## Crystals of space group P-6m2: elastic constant C11, longitudinal speed of sound, Drude plasma energy and c-axis product of resistivity and mean free path

For 12 crystals of space group P-6m2, the elastic constant C11, longitudinal speed of sound, Drude plasma energy and c-axis product of resistivity and mean free path below were calculated with PBEsol in the unnamed plane-wave code.

| crystal | C11 (GPa) | longitudinal speed of sound (km/s) | Drude plasma energy (eV) | c-axis product of resistivity and mean free path (×10⁻¹⁶ Ω m²) |
|---|---|---|---|---|
| InCuAu2 | 138.6 | 3.2 | 6.6 | 12.812 |
| GaAg2Au | 165.8 | 3.7 | 7.1 | 13.797 |
| CuIr3 | 575.6 | 5.0 | 6.7 | 6.381 |
| Mo2SbAs | 244.7 | 5.7 | 4.7 | 10.928 |
| Mo2SbP | 271.5 | 6.2 | 5.0 | 7.726 |
| W2MoN3 | 674.9 | 6.6 | 7.1 | 6.266 |
| TaW2CN2 | 717.3 | 6.8 | 4.8 | 12.785 |
| Nb2SiC | 283.7 | 6.8 | 3.3 | 29.406 |
| Mo2AsN | 405.1 | 7.0 | 5.1 | 6.553 |
| TaMoC2 | 573.9 | 7.2 | 4.6 | 18.995 |
| W2MoC3 | 700.5 | 7.5 | 3.6 | 25.198 |
| Nb2VCN2 | 554.2 | 8.7 | 3.7 | 57.971 |

At 8.7 km/s, the longitudinal speed of sound of Nb2VCN2 is the highest. At 3.2 km/s, that of InCuAu2 is the lowest. Crystals with a higher longitudinal speed of sound mostly have a lower Drude plasma energy. Compare Mo2AsN and Mo2SbAs: Mo2AsN has the higher longitudinal speed of sound (7.0 km/s, 5.7 km/s), but the higher Drude plasma energy (5.1 eV, 4.7 eV). Averaged over the 5 crystals that contain carbon, the longitudinal speed of sound is 7.4 km/s, against 5.3 km/s for the others.